The table lists 11 films with (010) faces. For each one it gives the net spin moment per atom and density of states near the Fermi level. All values were calculated with PBEsol in GPAW.

| crystal | crystal structure | film | net moment per atom (μB) | DOS within 0.2 eV of the Fermi level (states/eV per atom) |
|---|---|---|---|---|
| Fe3Ni(010) | Cmmm | 3.9 Å | 2.26 | 1.208 |
| FeCo(010) | Cmmm | 6.0 Å | 2.20 | 0.883 |
| MnCoSi(010) | Pnma | 3.6 Å | 1.47 | 0.834 |
| FeCoB2(010) | Pmc2_1 | 3.9 Å | 0.77 | 0.927 |
| CoPt2Ir(010) | – | 8 Å, Co at the surface | 0.59 | 1.507 |
| FeSb2(010) | Pnnm | 9.7 Å | 0.43 | 0.732 |
| FeTe2(010) | Pnnm | 12.3 Å | 0.25 | 0.745 |
| FeNiB2(010) | Amm2 | 5.7 Å | 0.20 | 0.532 |
| Fe2Sb3As(010) | – | 13 Å, As at the surface | 0.20 | 0.640 |
| NbWMo3C5(010) | – | 14 Å, Nb at the surface | 0.06 | 0.368 |
| InCoAuBi(010) | Pmn2_1 | 21.3 Å | 0.03 | 0.691 |

- The density of states near the Fermi level ranges from 0.368 states/eV per atom for NbWMo3C5(010) up to 1.507 states/eV per atom for CoPt2Ir(010).
- The density of states near the Fermi level and the net spin moment per atom tend to rise together. Where the density of states near the Fermi level is higher, the net spin moment per atom is usually larger too.
- CoPt2Ir(010) and FeCo(010) go against the trend. The density of states near the Fermi level is 1.507 states/eV per atom for CoPt2Ir(010) and 0.883 states/eV per atom for FeCo(010). But the net spin moment per atom is 0.59 μB for CoPt2Ir(010) and 2.20 μB for FeCo(010), so it is smaller for CoPt2Ir(010).
- InCoAuBi(010) and FeNiB2(010) also go against the trend. InCoAuBi(010) has the higher density of states near the Fermi level, 0.691 states/eV per atom against 0.532 states/eV per atom. Yet its net spin moment per atom is smaller, at 0.03 μB against 0.20 μB.